## Formation energy and band gap for a set of crystals of space group P2

Listed below are 10 crystals of space group P2 together with their formation energy and band gap, as calculated in GPAW 26.7.0 at the PBEsol level.

| crystal | formation energy (eV/atom) | band gap (eV) |
|---|---|---|
| NiAuSn6Bi2 | -0.10 | 0.0 |
| HfTaVSi6 | -0.56 | 0.0 |
| Si4GeSn3 | 0.12 | 0.0 |
| TiNbMoSi6 | -0.64 | 0.0 |
| TaNbGe4 | -0.40 | 0.0 |
| Ti2Al5Ni | -0.24 | 0.0 |
| HfSiGePbO8 | -2.09 | 1.6 |
| Hf2TiSnO8 | -2.95 | 3.0 |
| LuScTaNbO8 | -3.21 | 3.7 |
| LaYTa2O8 | -3.29 | 3.9 |

The formation energy ranges from -3.29 eV/atom for LaYTa2O8 up to 0.12 eV/atom for Si4GeSn3. There is a tendency, rather than a strict rule, for a higher formation energy to accompany a smaller band gap. If we separate out the 4 crystals that contain oxygen, their mean formation energy comes to -2.88 eV/atom, compared with -0.30 eV/atom for the rest.